## Point defects in crystals that contain barium: maximum shift of a host atom and defect formation energy

Using Quantum ESPRESSO with PBEsol, we obtained the maximum shift of a host atom and defect formation energy of 10 point defects in crystals that contain barium, listed in the table below.

```
crystal     crystal structure                                               defect  max. shift of a host atom (Å)  defect formation energy (eV)
Ba2ZrTiO6               Fm-3m                  Ti-on-Ba antisite, cell of 30 atoms                          0.594                          3.34
BaS                 rock salt                    Ba interstitial, cell of 33 atoms                          0.454                          7.04
BaMoO3       cubic perovskite                  Ba-on-Mo antisite, cell of 35 atoms                          0.314                          2.43
BaSr2Ti3O9             P4/mmm            O vacancy (site 1 of 4), cell of 29 atoms                          0.266                          5.44
Ba2Mg                  I4/mcm                         Mg vacancy, cell of 23 atoms                          0.249                          0.41
BaZr2PbO6                I4mm                         Zr vacancy, cell of 29 atoms                          0.238                         16.82
BaPd2As2               P4/mmm                         As vacancy, cell of 29 atoms                          0.218                          1.69
Ba3CaRu2O9              P-3m1           Ba vacancy (site 1 of 2), cell of 29 atoms                          0.151                          6.60
Ba3HfTi2O9               Cmm2  O vacancy (next to 1 Hf and 1 Ti), cell of 29 atoms                          0.123                          6.12
BaTi2As2O              P4/mmm                  As-on-Ti antisite, cell of 24 atoms                          0.065                          4.19
```

Sorting the crystals by maximum shift of a host atom gives no recognizable pattern in the defect formation energy. The maximum shift of a host atom is largest for the Ti-on-Ba antisite in Ba2ZrTiO6 at 0.594 Å and smallest for the As-on-Ti antisite in BaTi2As2O at 0.065 Å.

Each defect is neutral, and its energy assumes atoms are exchanged with the pure elements.